## Data: density and volume per atom of crystals of space group Fmm2

Below are density and volume per atom for 11 crystals of space group Fmm2. The values were computed with MACE-MPA-0, using MACE. Mean atomic masses are taken from the formulas, not from the calculations.

```json
[
  {"crystal": "MgZnO2", "density (g/cm³)": 4.1, "mean atomic mass (u)": 30.42, "volume per atom (Å³)": 12.29},
  {"crystal": "Al3Cu2Ru", "density (g/cm³)": 6.2, "mean atomic mass (u)": 51.52, "volume per atom (Å³)": 13.85},
  {"crystal": "Ta2W3Si8Ge2", "density (g/cm³)": 10.1, "mean atomic mass (u)": 85.56, "volume per atom (Å³)": 14.12},
  {"crystal": "Ca2Ti2S3O3", "density (g/cm³)": 3.3, "mean atomic mass (u)": 32.01, "volume per atom (Å³)": 16.33},
  {"crystal": "FeCu2SnS4", "density (g/cm³)": 4.4, "mean atomic mass (u)": 53.74, "volume per atom (Å³)": 20.12},
  {"crystal": "Zr5HfAgAu2", "density (g/cm³)": 9.9, "mean atomic mass (u)": 126.27, "volume per atom (Å³)": 21.14},
  {"crystal": "FeCu2SnSe4", "density (g/cm³)": 5.4, "mean atomic mass (u)": 77.19, "volume per atom (Å³)": 23.58},
  {"crystal": "Al2In2AsP3", "density (g/cm³)": 3.9, "mean atomic mass (u)": 56.43, "volume per atom (Å³)": 24.08},
  {"crystal": "Cu3SbTe4", "density (g/cm³)": 5.9, "mean atomic mass (u)": 102.85, "volume per atom (Å³)": 28.83},
  {"crystal": "Cu3BiTe4", "density (g/cm³)": 6.4, "mean atomic mass (u)": 113.75, "volume per atom (Å³)": 29.49},
  {"crystal": "Pb4TeSeS2", "density (g/cm³)": 7.4, "mean atomic mass (u)": 137.44, "volume per atom (Å³)": 30.87}
]
```

Volume per atom ranges from 12.29 Å³ for MgZnO2 to 30.87 Å³ for Pb4TeSeS2. Crystals with a higher mean atomic mass mostly have a larger volume per atom as well. Compare Ta2W3Si8Ge2 and FeCu2SnS4: mean atomic mass 85.56 u against 53.74 u, volume per atom 14.12 Å³ against 20.12 Å³. Here the higher mean atomic mass comes with a volume per atom that is smaller. The 3 crystals that contain tellurium have a mean volume per atom of 29.73 Å³, the others one of 18.19 Å³.